### Fermi velocity and density of states near the Fermi level of crystals of space group P-3m1

For 8 crystals of space group P-3m1, the Fermi velocity and density of states near the Fermi level are given in the following table. The values were obtained from calculations with r2SCAN in VASP. For the relaxation of the crystal structures, which was done before these calculations, PBE had been used. It should be kept in mind that the mean atomic mass follows from the formula and is not a result of the calculations.

| crystal | mean Fermi velocity (×10⁵ m/s) | mean atomic mass (u) | DOS within 0.2 eV of the Fermi level (states/eV per atom) |
|---|---|---|---|
| WMoN2 | 7.479 | 77 | 0.429 |
| NiAuSn2 | 7.384 | 123 | 0.455 |
| TaW2 | 7.262 | 183 | 0.435 |
| VMoN2 | 4.898 | 44 | 0.481 |
| TaMnP2 | 4.230 | 74 | 0.497 |
| RuMoN2 | 3.807 | 56 | 0.795 |
| NbMnP2 | 3.633 | 52 | 0.560 |
| VMnP2 | 3.100 | 42 | 0.515 |

For RuMoN2, the density of states near the Fermi level is highest in the table, at 0.795 states/eV per atom. For WMoN2, it is lowest, at 0.429 states/eV per atom. When the crystals are compared in pairs, the one with the higher Fermi velocity usually has the lower density of states near the Fermi level. The trend does not hold everywhere. Compared with VMnP2, RuMoN2 has a higher Fermi velocity (3.807 ×10⁵ m/s against 3.100 ×10⁵ m/s), but its density of states near the Fermi level is higher (0.795 states/eV per atom against 0.515 states/eV per atom).